# Crystals of space group P-43m: computed linear thermal expansion coefficient at 300 K, transverse speed of sound and estimated Vickers hardness

We calculated linear thermal expansion coefficient at 300 K, transverse speed of sound and estimated Vickers hardness for 12 crystals of space group P-43m with PET-OMAD-S in UPET 0.3.1, and the results are collected in the table below.

| crystal | linear thermal expansion at 300 K (×10⁻⁶/K) | transverse speed of sound (km/s) | estimated Vickers hardness (GPa) |
|---|---|---|---|
| SiSn7 | 5.2 | 1.8 | 2.7 |
| In4As3N | 5.0 | 2.2 | 4.4 |
| Si5Sn3 | 3.9 | 2.7 | 4.7 |
| In4AsN3 | 4.4 | 2.3 | 5.1 |
| Si7Ge | 2.5 | 4.2 | 7.5 |
| Ga4PN3 | 5.8 | 3.8 | 11.8 |
| GaB3P4 | 3.8 | 5.2 | 14.5 |
| Ga3BN4 | 3.5 | 4.6 | 19.0 |
| InB3N4 | 4.9 | 5.4 | 23.6 |
| Al3BN4 | 3.4 | 6.9 | 24.0 |
| Si3GeC4 | 2.7 | 6.4 | 24.9 |
| GeC7 | 2.5 | 8.1 | 45.3 |

Crystals that contain germanium (3 of them) average 2.6 ×10⁻⁶/K in linear thermal expansion coefficient at 300 K, compared with 4.4 ×10⁻⁶/K for the remainder. In most cases a higher transverse speed of sound goes along with a smaller linear thermal expansion coefficient at 300 K. Compare InB3N4 with Si7Ge: InB3N4 has the higher transverse speed of sound, 5.4 km/s against 4.2 km/s, and still its linear thermal expansion coefficient at 300 K is larger, 4.9 ×10⁻⁶/K against 2.5 ×10⁻⁶/K.